We calculated the density of states near the Fermi level, mean nearest-neighbour distance and net spin moment per atom of 18 films with (11-20) faces with PBEsol in the unnamed plane-wave code. The table collects the results.

<table>
<tr><th>crystal</th><th>crystal structure</th><th>film</th><th>DOS within 0.2 eV of the Fermi level (states/eV per atom)</th><th>mean nearest-neighbour distance (Å)</th><th>net moment per atom (μB)</th></tr>
<tr><td>TiCrCN(11-20)</td><td>R3m</td><td>5.9 Å</td><td>0.697</td><td>1.88</td><td>0.00</td></tr>
<tr><td>ZrCrCN(11-20)</td><td>P3m1</td><td>6.0 Å</td><td>0.673</td><td>1.91</td><td>0.04</td></tr>
<tr><td>Ta2Nb3VC3(11-20)</td><td>–</td><td>9 Å, V at the surface</td><td>0.611</td><td>2.09</td><td>0.10</td></tr>
<tr><td>TiAlO3(11-20)</td><td>R3c</td><td>7.4 Å</td><td>0.362</td><td>1.86</td><td>0.20</td></tr>
<tr><td>Hf2CrCN2(11-20)</td><td>P3m1</td><td>9.5 Å</td><td>0.295</td><td>2.06</td><td>0.21</td></tr>
<tr><td>Na2MnN2(11-20)</td><td>P-3m1</td><td>8.9 Å</td><td>0.236</td><td>2.00</td><td>0.32</td></tr>
<tr><td>CoCu2Ag(11-20)</td><td>P-6m2</td><td>6.5 Å</td><td>0.706</td><td>2.44</td><td>0.42</td></tr>
<tr><td>CoCu3(11-20)</td><td>R-3m</td><td>3.7 Å</td><td>0.634</td><td>2.38</td><td>0.44</td></tr>
<tr><td>CoCu2Ru(11-20)</td><td>P3m1</td><td>7.7 Å</td><td>0.985</td><td>2.42</td><td>0.47</td></tr>
<tr><td>MnNiSb2(11-20)</td><td>–</td><td>8 Å, Ni at the surface</td><td>0.772</td><td>2.53</td><td>0.57</td></tr>
<tr><td>InCo3Ni3Pd2(11-20)</td><td>–</td><td>8 Å, In at the surface</td><td>1.239</td><td>2.40</td><td>0.84</td></tr>
<tr><td>CoAg(11-20)</td><td>WC type</td><td>9.3 Å</td><td>1.185</td><td>2.45</td><td>0.87</td></tr>
<tr><td>CoCu(11-20)</td><td>WC type</td><td>4.9 Å</td><td>1.089</td><td>2.35</td><td>0.87</td></tr>
<tr><td>CoNiPd(11-20)</td><td>–</td><td>8 Å, Pd at the surface</td><td>1.198</td><td>2.40</td><td>0.96</td></tr>
<tr><td>Cr2Te3(11-20)</td><td>R-3</td><td>10.2 Å</td><td>0.485</td><td>2.63</td><td>1.20</td></tr>
<tr><td>MnCoSn(11-20)</td><td>P6_3/mmc</td><td>4.3 Å</td><td>0.871</td><td>2.51</td><td>1.45</td></tr>
<tr><td>Mn2NiAuSb2(11-20)</td><td>R3m</td><td>8.6 Å</td><td>0.435</td><td>2.50</td><td>1.48</td></tr>
<tr><td>MnFeNiPt(11-20)</td><td>R3m</td><td>8.0 Å</td><td>1.113</td><td>2.45</td><td>1.78</td></tr>
</table>

The net spin moment per atom ranges from 0.00 μB for TiCrCN(11-20) to 1.78 μB for MnFeNiPt(11-20). Crystals with a larger net spin moment per atom tend to have a larger mean nearest-neighbour distance. Against this tendency, CoCu(11-20) has a larger net spin moment per atom than CoCu2Ag(11-20) (0.87 μB and 0.42 μB) and still a smaller mean nearest-neighbour distance (2.35 Å and 2.44 Å). For the 4 crystals that contain carbon, the mean net spin moment per atom is 0.09 μB, compared with 0.85 μB for the rest.